## Crystals of four elements: calculated elastic constant C44 and elastic constant C13

The table below lists the elastic constant C44 and elastic constant C13 of 14 crystals of four elements, calculated with LDA in CP2K.

\begin{tabular}{lrr}
\hline
crystal & C44 (GPa) & C13 (GPa) \\
\hline
ScAlIn2O6 (P-6m2) & 85.4 & 124.9 \\
Al2InAs2N (I-4m2) & 42.0 & 67.5 \\
Zn2SiGeP4 (I-4) & 73.7 & 67.5 \\
GaIn2As2P (I-4m2) & 45.3 & 51.5 \\
In2CuBiSe2 (I-4m2) & 21.6 & 46.7 \\
InBAsP (P3m1) & 41.2 & 45.4 \\
CdPb2Te2S (P-3m1) & 29.1 & 44.5 \\
GaIn2Sb2P (I-4m2) & 37.3 & 42.7 \\
InSbAsN (P3m1) & 25.3 & 41.3 \\
GaIn2Bi2P (I-4m2) & 29.1 & 38.8 \\
Al3GaSbAs3 (R3m) & 34.6 & 34.2 \\
GaIn2BiP2 (P3m1) & 25.9 & 33.2 \\
ZnPbAsP (P3m1) & 18.2 & 27.8 \\
GaTlGe2Te2 (R3m) & 14.0 & 14.9 \\
\hline
\end{tabular}

By and large, elastic constant C44 increases along with elastic constant C13 across these crystals. Against the tendency, In2CuBiSe2 shows a higher elastic constant C13 than Al3GaSbAs3 (46.7 GPa vs. 34.2 GPa), while its elastic constant C44 is lower (21.6 GPa vs. 34.6 GPa). For the 3 entries that contain aluminium, the mean elastic constant C13 comes to 75.5 GPa. For the rest it is 41.3 GPa.